**Volume per atom and band gap in crystals of space group P-3m1 that contain sulfur**

The table holds the volume per atom and band gap of 10 crystals of space group P-3m1 that contain sulfur. All values are my own calculations with HSE06, run in the unnamed plane-wave code.

```
crystal    volume per atom (Å³)  band gap (eV)
La3Sb2S                    31.4          0.000
Sc3Sb2S                    22.4          0.000
Lu3Sb2S                    25.2          0.000
Y3Sb2S                     26.6          0.000
HgPb2SeS2                  25.4          0.747
MgPb2SeS2                  24.4          0.808
MgPb2S3                    23.5          0.945
MgCdS2                     19.1          2.485
Y2S3                       23.3          2.664
Ba2MgS3                    27.2          2.939
```

As far as I can tell, the volume per atom and the band gap vary independently in this table. I note that MgPb2S3 and Y2S3 share nearly the same volume per atom (23.5 Å³, 23.3 Å³) but differ clearly in band gap (0.945 eV, 2.664 eV).